We calculate the density and mean nearest-neighbour distance of 13 crystals of two elements. We use EAM and run the calculations in LAMMPS. The table below shows the results. We list the mean atomic mass for comparison. It comes from the formula, not from the calculations.

| crystal | structure | density (g/cm³) | mean atomic mass (u) | mean nearest-neighbour distance (Å) |
|---|---|---|---|---|
| TaW2 | I4/mmm | 18.47 | 182.88 | 2.7690 |
| Ti3Cu | Cu3Au type | 5.25 | 51.79 | 2.8504 |
| Ag4Pt | R-3m | 12.79 | 125.31 | 2.8157 |
| Al3Pt | Pm-3n | 7.20 | 69.01 | 2.5898 |
| Co3Pt | Cmmm | 12.99 | 92.97 | 2.5549 |
| AgAu3 | C2/m | 17.24 | 174.69 | 2.8553 |
| Cu2W | P6/mmm | 12.60 | 103.64 | 2.5088 |
| CoNi3 | I4/mmm | 8.90 | 58.75 | 2.4931 |
| Zr2Al | I4/mcm | 5.43 | 69.81 | 2.8441 |
| Cu2Pd | P-3m1 | 9.87 | 77.84 | 2.5989 |
| W4Mo3 | Fmmm | 15.32 | 146.17 | 2.7384 |
| Fe5Co2 | Fmmm | 8.17 | 56.73 | 2.4580 |
| ZrTi2 | P-6m2 | 5.25 | 62.32 | 2.8341 |

We find no clear link between the mean atomic mass and the mean nearest-neighbour distance in these crystals. AgAu3 has the largest mean nearest-neighbour distance in the table, at 2.8553 Å. Fe5Co2 has the smallest, at 2.4580 Å.